We start with 12 point defects in crystals that contain magnesium. Their maximum shift of a host atom and outward shift of the neighbours were calculated with CHGNet 0.3.0 in the chgnet package, and the table shows the results.

| crystal | crystal structure | defect | max. shift of a host atom (Å) | mean outward shift of neighbours (Å) |
|---|---|---|---|---|
| MgMo2P2O10 | P1 | Mo vacancy (site 2 of 2), cell of 29 atoms | 2.014 | 0.168 |
| Mg2Zn3S5 | R3m | S vacancy (site 2 of 5), cell of 29 atoms | 0.354 | 0.124 |
| MgZn2O3 | R3 | Zn vacancy (site 2 of 2), cell of 23 atoms | 0.291 | 0.207 |
| MgCdO2 | P3m1 | Cd vacancy, cell of 35 atoms | 0.234 | 0.076 |
| Mg2Zn3O5 | R3m | Mg vacancy (site 2 of 2), cell of 29 atoms | 0.224 | 0.211 |
| MgZnW2O8 | P2 | Zn-on-W antisite (site 1 of 2), cell of 24 atoms | 0.181 | 0.101 |
| Rb2CaMgF6 | Fm-3m | F vacancy, cell of 29 atoms | 0.170 | 0.112 |
| Mg3ZnO4 | C2/m | Mg vacancy (site 2 of 2), cell of 31 atoms | 0.147 | 0.140 |
| MgZn2Te3 | P3m1 | Zn vacancy (site 4 of 4), cell of 35 atoms | 0.097 | 0.084 |
| BaSrMgWO6 | F-43m | Sr vacancy, cell of 39 atoms | 0.097 | 0.096 |
| MgTe | wurtzite | Mg vacancy, −0.5% biaxial strain in the (0001) plane, cell of 35 atoms | 0.079 | 0.029 |
| Mg3CdS4 | R3m | Cd vacancy, −1.5% biaxial strain in the (111) plane, cell of 31 atoms | 0.067 | -0.022 |

The Mg vacancy in Mg2Zn3O5 stands out with the largest outward shift of the neighbours in the table (0.211 Å), while the smallest outward shift of the neighbours belongs to the Cd vacancy in Mg3CdS4 (-0.022 Å). A larger outward shift of the neighbours and a larger maximum shift of a host atom tend to go together in these crystals, even if not every crystal fits the pattern. The Mg vacancy in Mg3ZnO4 and the Cd vacancy in MgCdO2 are an example that does not fit. Although the outward shift of the neighbours of the Mg vacancy in Mg3ZnO4 is larger (0.140 Å, versus 0.076 Å for the Cd vacancy in MgCdO2), its maximum shift of a host atom is smaller (0.147 Å, versus 0.234 Å). The Mg vacancy in Mg2Zn3O5 and the S vacancy in Mg2Zn3S5 likewise do not follow this pattern. With 0.211 Å, the Mg vacancy in Mg2Zn3O5 has a larger outward shift of the neighbours than the S vacancy in Mg2Zn3S5, which has 0.124 Å, but the maximum shift of a host atom of the Mg vacancy in Mg2Zn3O5 (0.224 Å) is smaller than that of the S vacancy in Mg2Zn3S5 (0.354 Å). The 7 crystals that contain oxygen have a mean outward shift of the neighbours of 0.143 Å, while the rest average 0.065 Å.